The following table collects volume per atom and density for 8 elemental crystals. These are calculated values, obtained with PBE using VASP.

| crystal | volume per atom (Å³) | density (g/cm³) |
|---|---|---|
| Ca (I4_1/amd) | 42.7 | 1.56 |
| Ca (P-1) | 42.2 | 1.58 |
| P (P2_1/m) | 14.7 | 3.51 |
| La (P-3m1) | 37.7 | 6.13 |
| Zr (fcc) | 23.2 | 6.53 |
| Lu (Cmmm) | 30.9 | 9.42 |
| Pd (R-3m) | 15.3 | 11.54 |
| Ru (Pm-3n) | 14.2 | 11.79 |

There is a tendency in the table for the volume per atom to be smaller where the density is higher. Lu and P are one example that goes against this tendency. Lu has the higher density (9.42 g/cm³ against 3.51 g/cm³), but its volume per atom is larger: 30.9 Å³ against 14.7 Å³. Lu has more volume per atom than P, yet it is denser. This follows from its heavier atoms, with a mean atomic mass of 175.0 u against 31.0 u, since density is that mass divided by the volume per atom.